**Density, lattice parameter a and formation energy of crystals of space group P6_322 that contain oxygen**

We calculated the density, lattice parameter a and formation energy of 6 crystals of space group P6_322 that contain oxygen. The method was r2SCAN, and the program was the unnamed code.

| crystal | density (g/cm³) | a (Å) | formation energy (eV/atom) |
|---|---|---|---|
| BaAl2O4 | 4.1 | 5.2035 | -3.32 |
| SiO2 | 2.1 | 5.0372 | -3.01 |
| BaGa2O4 | 5.1 | 5.3112 | -2.43 |
| GeO2 | 3.3 | 5.1388 | -1.70 |
| ReO3 | 8.6 | 4.8415 | -1.68 |
| RuO3 | 5.9 | 4.7222 | -0.83 |

The lattice parameter a ranges from 4.7222 Å for RuO3 to 5.3112 Å for BaGa2O4. The formation energy and the lattice parameter a tend to move in opposite ways. A higher formation energy usually comes with a smaller lattice parameter a. Among the departures from this tendency is BaGa2O4. Its formation energy of -2.43 eV/atom exceeds the -3.32 eV/atom of BaAl2O4, whereas its lattice parameter a (5.3112 Å) is larger than the 5.2035 Å found for BaAl2O4.